Calculated gap between filled and empty levels and change in volume per atom of gold-doped crystals

The table lists gap between filled and empty levels and change in volume per atom for 6 gold-doped crystals, calculated with r2SCAN+rVV10 in the unnamed code.

```
crystal	crystal structure	defect	gap between filled and empty levels (eV)	change in volume (%)
InCuSe2	I-42d	Au-doped, cell of 32 atoms	0.00	-1.099
Pb7Se2S5	P-1	Au-doped, cell of 28 atoms	0.00	-1.783
Ge2Sn4Te3Se3	Pm	Au-doped, cell of 24 atoms	0.00	-2.070
SnS2	P6_3mc	Au-doped, cell of 54 atoms	0.39	-0.443
Si3N4	P6_3/m	Au-doped, cell of 42 atoms	0.43	1.846
Cs2YAgF6	Fm-3m	Au-doped, cell of 40 atoms	2.41	0.710
```

A larger change in volume per atom tends to go with a larger gap between filled and empty levels. Au-doped Si3N4 and Au-doped Cs2YAgF6 break the pattern. The change in volume per atom of Au-doped Si3N4 is larger (1.846 % against 0.710 %), but its gap between filled and empty levels is smaller (0.43 eV against 2.41 eV).